Computed effective hole mass, effective electron mass and band gap for crystals of four elements

The table lists the effective hole mass, effective electron mass and band gap of 15 crystals of four elements, calculated with r2SCAN in VASP 6.6.1. The geometries used here came from an earlier relaxation with rev-vdW-DF2. The mean atomic mass needed no calculation beyond the formula.

| crystal | hole mass (mₑ) | mean atomic mass (u) | electron mass (mₑ) | band gap (eV) |
|---|---|---|---|---|
| TlAgTeO3 (Iba2) | 4.160 | 81.3 | 0.6 | 2.4 |
| MgTi2GeO6 (R3) | 5.046 | 28.9 | 2.7 | 1.8 |
| HgSbI2N (Amm2) | 0.849 | 118.0 | 1.0 | 1.5 |
| ZnPbSeS (P6_3mc) | 0.525 | 95.9 | 0.3 | 0.9 |
| Mg2CdSn5Se8 (Pm) | 1.014 | 86.6 | 0.3 | 0.9 |
| Ge8TeSe5S2 (Pm) | 0.408 | 73.0 | 0.3 | 0.8 |
| GeBi2Sb2S7 (P3m1) | 0.361 | 79.9 | 0.2 | 0.7 |
| VReW2S8 (Imm2) | 0.794 | 71.8 | 0.8 | 0.7 |
| GeBi3SbTe7 (P3m1) | 0.066 | 142.9 | 0.1 | 0.5 |
| YGeSb3Te7 (P3m1) | 0.104 | 118.3 | 0.5 | 0.5 |
| Ge2SnTeSe2 (P3m1) | 0.112 | 91.6 | 0.3 | 0.5 |
| SnBiSbTe4 (R3m) | 0.070 | 137.1 | 0.2 | 0.4 |
| GeBi2Sb2Te7 (P-3m1) | 0.048 | 135.6 | 0.1 | 0.4 |
| GeSnTeS (Pmc2_1) | 0.189 | 87.8 | 0.4 | 0.3 |
| GeSn4Se8S2 (P3m1) | 1.030 | 82.9 | 0.5 | 0.3 |

Crystals with a larger effective electron mass mostly had a larger effective hole mass as well. This did not hold for YGeSb3Te7 and ZnPbSeS. YGeSb3Te7 had a larger effective electron mass (0.5 mₑ, against 0.3 mₑ for ZnPbSeS), and yet its effective hole mass was smaller: 0.104 mₑ against 0.525 mₑ. Another pair that did not follow the tendency was VReW2S8 and GeSn4Se8S2. VReW2S8 had the larger effective electron mass (0.8 mₑ versus 0.5 mₑ), but its effective hole mass was smaller, at 0.794 mₑ against 1.030 mₑ. For effective hole mass, the extremes were MgTi2GeO6 at 5.046 mₑ and GeBi2Sb2Te7 at 0.048 mₑ.